Below are calculated values for 6 crystals of two elements. The table gives the effective hole mass and effective electron mass, computed with LDA in GPAW 26.7.0. The crystal structures were relaxed beforehand with another method, r2SCAN. The formula alone gives the mean atomic mass. No calculation was needed for it.

| crystal | hole mass (mₑ) | mean atomic mass (u) | electron mass (mₑ) |
|---|---|---|---|
| SiO2 (I-42d) | 3.389 | 20 | 1.41 |
| SnC7 (P-43m) | 0.372 | 25 | 0.48 |
| SnO2 (rutile) | 1.375 | 50 | 0.19 |
| SiGe2 (Imma) | 0.102 | 58 | 0.17 |
| Ge7C5 (R3) | 0.289 | 47 | 0.33 |
| Ga3Ru (P4_2/mnm) | 0.268 | 78 | 0.66 |

Crystals with a higher mean atomic mass mostly have a smaller effective hole mass. SnO2 and SnC7 go against this. SnO2 has a higher mean atomic mass (50 u against 25 u), yet its effective hole mass is larger (1.375 mₑ against 0.372 mₑ). Of all crystals in the table, SiO2 has the largest effective hole mass and SiGe2 the smallest.